Computed band gaps of crystals of space group Pm

The table holds calculated band gaps. It covers 13 crystals of space group Pm. The method is RPBE, and the program is Quantum ESPRESSO. Before these calculations, all structures had been relaxed with PBEsol. The mean atomic mass is not a result of the calculations. It follows from the formula.

| crystal | band gap (eV) | mean atomic mass (u) |
|---|---|---|
| K2S3N2O3 | 1.2 | 25.0 |
| Rb2S3N2O3 | 1.2 | 34.3 |
| ZrHfTi2O8 | 2.9 | 41.1 |
| TaSbO5 | 1.4 | 54.7 |
| Mg4Te2SeS | 2.3 | 57.9 |
| Tl2S3N2O3 | 0.5 | 58.1 |
| Ga3InAs2N2 | 0.0 | 62.7 |
| Zn4TeSe2S | 1.0 | 72.4 |
| GaIn3As2N2 | 0.0 | 74.0 |
| Zn4Te2SeS | 1.3 | 78.5 |
| ZrHfTi2Se8 | 0.2 | 83.1 |
| NiPt3Si4 | 0.0 | 94.5 |
| PdPt3Si4 | 0.0 | 100.5 |

The mean band gap is 1.4 eV for the 5 crystals that contain oxygen. For the remaining crystals it is 0.6 eV. Where the band gap is larger, the mean atomic mass is usually lower. Zn4Te2SeS and Tl2S3N2O3 are one exception to this. The band gap of Zn4Te2SeS is larger (1.3 eV against 0.5 eV). Its mean atomic mass is higher (78.5 u against 58.1 u).

Band gaps calculated with RPBE are usually smaller than measured ones.